# Results for crystals of space group Cm: densities of states near the Fermi level

I ran LDA calculations in FLEUR MaX-R8.1 for 13 crystals of space group Cm, and the table gives the resulting densities of states near the Fermi level. These values refer to structures relaxed beforehand with PBEsol. The mean atomic mass is not a result of the calculations. It follows directly from the formula.

```
crystal     DOS within 0.2 eV of the Fermi level (states/eV per atom)  mean atomic mass (u)
Co2NiRu                                                         1.565                  69.4
Al3NiCu3                                                        0.238                  47.2
In3AgSn                                                         0.418                 114.2
CoNi2Ag3                                                        1.585                  83.3
WMoSi3Ge                                                        0.107                  72.8
Ta2MoSi5Ge                                                      0.240                  74.5
W2MoSi5Ge                                                       0.105                  75.2
CoNi2Cu3                                                        1.390                  61.2
TaNbN                                                           0.368                  96.0
Ni3Sn2Bi2                                                       0.453                 118.8
MnFe2Ni2Pd                                                      1.080                  65.1
Al3NiRu3                                                        0.691                  63.3
Al3NiAg3                                                        0.238                  66.2
```

The mean atomic mass and the density of states near the Fermi level vary largely independently of each other in these data. Of the crystals listed, CoNi2Ag3 has the highest density of states near the Fermi level, at 1.585 states/eV per atom, while W2MoSi5Ge has the lowest, at 0.105 states/eV per atom. For the 3 crystals that contain cobalt, the density of states near the Fermi level averages 1.513 states/eV per atom. The remaining crystals average 0.394 states/eV per atom. Although the mean atomic mass is almost identical for MnFe2Ni2Pd (65.1 u) and Al3NiAg3 (66.2 u), the density of states near the Fermi level differs markedly: 1.080 states/eV per atom against 0.238 states/eV per atom.